## Crystals that contain aluminium: formation energy, density and mean nearest-neighbour distance

The values of formation energy, density and mean nearest-neighbour distance in this table are calculated, not measured. They come from PBEsol runs in VASP 6.6.1 for 17 crystals that contain aluminium. The mean atomic mass is not a calculated result. It follows from the formula.

| crystal | structure | formation energy (eV/atom) | density (g/cm³) | mean atomic mass (u) | mean nearest-neighbour distance (Å) |
|---|---|---|---|---|---|
| AlPtW6 | Pm-3 | -0.067 | 17.9 | 166 | 2.5360 |
| ZrTa8AlC6 | P-6m2 | -0.602 | 13.0 | 102 | 2.2826 |
| Zr3Hf2Al | R32 | -0.129 | 8.6 | 110 | 3.0261 |
| Nb4VAlN6 | P3m1 | -1.192 | 7.5 | 44 | 2.1127 |
| Nb4AlC3 | P6_3/mmc | -0.658 | 7.1 | 54 | 2.2672 |
| La3Al | Cu3Au type | -0.198 | 6.3 | 111 | 3.4566 |
| AlInBiAs | Pmm2 | -0.059 | 5.9 | 106 | 2.6113 |
| AlGaTlSb3 | Imm2 | -0.002 | 5.9 | 111 | 2.7018 |
| LaScAlN3 | P3m1 | -1.351 | 5.7 | 42 | 2.2535 |
| AlCuTe2 | Ama2 | -0.258 | 5.3 | 86 | 2.5547 |
| AlInAs2 | P-6m2 | -0.020 | 4.9 | 73 | 2.5800 |
| AlIn3S4 | Cc | -0.609 | 4.6 | 62 | 2.4364 |
| ScAlO3 | I4/mcm | -3.213 | 4.3 | 24 | 1.9085 |
| Al5Mo | P6_322 | -0.241 | 4.2 | 38 | 2.7379 |
| Sc3Al2GaN6 | Amm2 | -1.429 | 4.0 | 29 | 1.9742 |
| TiAl4Cu | I4/mmm | -0.007 | 3.3 | 37 | 2.6211 |
| Al3InP4 | P-43m | -0.473 | 3.1 | 40 | 2.3951 |

Crystals with a higher density mostly have a higher mean atomic mass as well. The tendency has exceptions. Compare Nb4VAlN6 with AlCuTe2. The density of Nb4VAlN6 is higher, at 7.5 g/cm³ versus 5.3 g/cm³. Its mean atomic mass, at 44 u versus 86 u, is lower all the same.

More room per atom explains why AlCuTe2 is less dense than Nb4VAlN6. The volume per atom is 26.963 Å³ for AlCuTe2 and 9.835 Å³ for Nb4VAlN6. This difference outweighs the heavier atoms of AlCuTe2. Density depends on nothing but these two quantities. The density is highest for AlPtW6, with 17.9 g/cm³. It is lowest for Al3InP4, with 3.1 g/cm³.

Calculations of this kind do not show whether all of these crystals can be made. Some exist only on paper.